Using VASP and PBE, we determined the maximum shift of a host atom, outward shift of the neighbours, density of states near the Fermi level and defect formation energy of 10 point defects in crystals that contain oxygen. The table summarizes these results.

```
crystal       crystal structure                                     defect  max. shift of a host atom (Å)  mean outward shift of neighbours (Å)  DOS within 0.4 eV of the Fermi level (states/eV per atom)  defect formation energy (eV)
Hf5N5O2                    C2/m                O vacancy, cell of 35 atoms                           0.10                                -0.015                                                       0.14                          6.04
Ba2LaTaCu2O8             P4/mmm               Ba vacancy, cell of 27 atoms                           0.22                                 0.048                                                       0.42                          7.25
VO2                    P4_2/mnm                V vacancy, cell of 23 atoms                           0.31                                 0.123                                                       0.31                         -2.69
Fe4O3F5                    Amm2  O vacancy (site 2 of 3), cell of 23 atoms                           0.38                                 0.303                                                       0.48                          3.17
CaPt3O4                   Pm-3n               Ca vacancy, cell of 31 atoms                           0.11                                 0.111                                                       0.23                          4.42
TiIr3O8                    P2/m  O vacancy (site 2 of 4), cell of 23 atoms                           0.15                                 0.006                                                       0.45                          3.39
CuBiTeO                  P4/nmm        Te-on-Bi antisite, cell of 32 atoms                           0.11                                -0.103                                                       0.19                          2.08
RhIrO4                     Cmmm               Ir vacancy, cell of 23 atoms                           0.13                                 0.096                                                       0.67                          4.10
MgFeO2                     R-3m        Fe-on-Mg antisite, cell of 28 atoms                           0.19                                 0.060                                                       0.36                          3.54
SrRuO3                     Cmcm               Ru vacancy, cell of 29 atoms                           0.41                                 0.274                                                       0.73                          2.22
```

Of the crystals listed, the Ru vacancy in SrRuO3 had the largest maximum shift of a host atom (0.41 Å) and the O vacancy in Hf5N5O2 the smallest (0.10 Å). In general, a larger outward shift of the neighbours went together with a larger maximum shift of a host atom, although not in every case. Against this tendency, the outward shift of the neighbours of the Ca vacancy in CaPt3O4 (0.111 Å) exceeded that of the Ba vacancy in Ba2LaTaCu2O8 (0.048 Å), while the maximum shift of a host atom of the Ca vacancy in CaPt3O4, at 0.11 Å, was smaller than that of the Ba vacancy in Ba2LaTaCu2O8, at 0.22 Å. Only neutral defects were considered, with energies referenced to atoms exchanged with the pure elements.